**Calculated band gap and effective hole mass of crystals that contain iodine**

The table lists the calculated band gap and effective hole mass of 9 crystals that contain iodine, obtained with PBE in Quantum ESPRESSO. Structural relaxation preceded the calculations and was done with PBEsol.

```
crystal     structure  band gap (eV)  hole mass (mₑ)
Na4IBr3O12         R3          4.202           4.250
RbIF2            R-3m          2.516           2.053
CsIF2            R-3m          2.498           1.886
Ag5PS4I2         Amm2          1.043           0.921
LaSc2S4I       P4/mmm          0.760           0.614
NaAg3I4         P-43m          1.812           0.541
TaCu3As2I2       Cmm2          0.463           0.424
TlBiI4           Cmmm          0.832           0.419
Cs2GePbI6       Fm-3m          0.798           0.077
```

Among these crystals the band gap is largest for Na4IBr3O12 (4.202 eV) and smallest for TaCu3As2I2 (0.463 eV). Crystals with a larger band gap generally have a larger effective hole mass. Although the band gap of TlBiI4 is larger than that of LaSc2S4I (0.832 eV against 0.760 eV), its effective hole mass is smaller (0.419 mₑ against 0.614 mₑ).